This table covers Young's modulus, elastic constant C13 and longitudinal speed of sound for 14 crystals of space group R-3m that contain silicon. The numbers come from calculations. They were run in MACE with MACE-MPA-0.

| crystal | Young's modulus (GPa) | C13 (GPa) | longitudinal speed of sound (km/s) |
|---|---|---|---|
| SiSn | 48.32 | 46.8 | 4.2 |
| Ni3PtSi8 | 99.34 | 131.0 | 5.9 |
| ScSiO | 112.69 | 45.6 | 6.3 |
| Si3Ge | 115.99 | 41.1 | 6.8 |
| FeNiSi4 | 116.09 | 101.3 | 6.6 |
| CoNiSi2Ge2 | 134.40 | 112.4 | 5.9 |
| CoNi4Si10 | 151.14 | 127.9 | 7.2 |
| Fe2Co4SiPb | 171.77 | 121.4 | 5.2 |
| ZrTaSi2 | 192.24 | 102.8 | 5.5 |
| Zr2HfSiO8 | 201.36 | 203.1 | 7.0 |
| Mg3ZnSi2O8 | 247.41 | 90.0 | 8.7 |
| Hf3Si3N8 | 352.59 | 144.8 | 7.4 |
| SiGe5N8 | 381.83 | 72.1 | 8.3 |
| Si5CN8 | 420.30 | 106.5 | 11.7 |

Among these crystals, Si5CN8 has the highest longitudinal speed of sound. SiSn has the lowest one. The longitudinal speed of sound and the Young's modulus tend to rise together. A higher longitudinal speed of sound usually comes with a higher Young's modulus. Some crystals may not follow. Not every pair fits. Si3Ge has the higher longitudinal speed of sound, 6.8 km/s compared with 5.5 km/s for ZrTaSi2. Its Young's modulus, 115.99 GPa, is lower than the 192.24 GPa of ZrTaSi2. Averages help here. The 3 crystals that contain nitrogen reach a mean longitudinal speed of sound of 9.1 km/s. The rest give a mean of 6.3 km/s.